Table of mean nearest-neighbour distances for crystals of space group Pmm2

This table contains calculated mean nearest-neighbour distances for 9 crystals of space group Pmm2. Method: PBEsol. Program: the unnamed code. The mean atomic mass is not a calculated result. It follows from the chemical formula.

```
crystal	mean atomic mass (u)	mean nearest-neighbour distance (Å)
Ti2VMoSi4	44	2.5592
CrW3O12	50	1.7726
Zn3CdS4	55	2.3449
CoPtIrRuSi8	64	2.3593
HfPbBi2O6	90	2.1277
Ni3Pd3Sn2	92	2.6257
PdPt5Si5Ge	108	2.4460
CuPtMo2	113	2.6609
CuAuSb	127	2.6690
```

CrW3O12 has the smallest mean nearest-neighbour distance in the table, at 1.7726 Å. The largest mean nearest-neighbour distance, 2.6690 Å, is found for CuAuSb. Crystals with a higher mean atomic mass tend to have a larger mean nearest-neighbour distance. Against the trend, HfPbBi2O6, although its mean atomic mass (90 u) is higher than that of Ti2VMoSi4 (44 u), has a mean nearest-neighbour distance of 2.1277 Å, which is smaller than the 2.5592 Å of Ti2VMoSi4.